This table collects 7 point defects in crystals that contain silicon together with their maximum gap near the Fermi level, maximum shift of a host atom and outward shift of the neighbours. The values come from calculations with PBE, run in Quantum ESPRESSO 7.5.

| crystal | crystal structure | defect | max. gap near the Fermi level (eV) | max. shift of a host atom (Å) | mean outward shift of neighbours (Å) |
|---|---|---|---|---|---|
| Si3N4 | I-43d | Si-on-N antisite, cell of 28 atoms | 1.765 | 0.3 | 0.3 |
| SiC | wurtzite | Si-on-C antisite, cell of 36 atoms | 1.639 | 0.3 | 0.3 |
| ZrSiC2 | P3m1 | Zr-on-Si antisite (site 1 of 3), cell of 36 atoms | 0.639 | 0.3 | 0.2 |
| RbAlSiO4 | P6_3 | Rb vacancy, cell of 41 atoms | 4.649 | 0.1 | 0.1 |
| Si5GeN8 | R-3m | N vacancy (next to 1 Ge and 3 Si), cell of 27 atoms | 0.846 | 0.2 | 0.0 |
| Si3Ge3N8 | Cc | N vacancy (site 2 of 8), cell of 27 atoms | 1.250 | 0.2 | 0.0 |
| SiO2 | C2 | O vacancy (site 5 of 8), cell of 23 atoms | 4.713 | 0.3 | -0.3 |

The largest maximum gap near the Fermi level belongs to the O vacancy in SiO2 (4.713 eV), and the smallest to the Zr-on-Si antisite in ZrSiC2 (0.639 eV). For this set of crystals, there is no clear link between the outward shift of the neighbours and the maximum gap near the Fermi level. The crystals that contain nitrogen, 3 in all, have a mean maximum gap near the Fermi level of 1.287 eV, while the other crystals have a mean of 2.910 eV.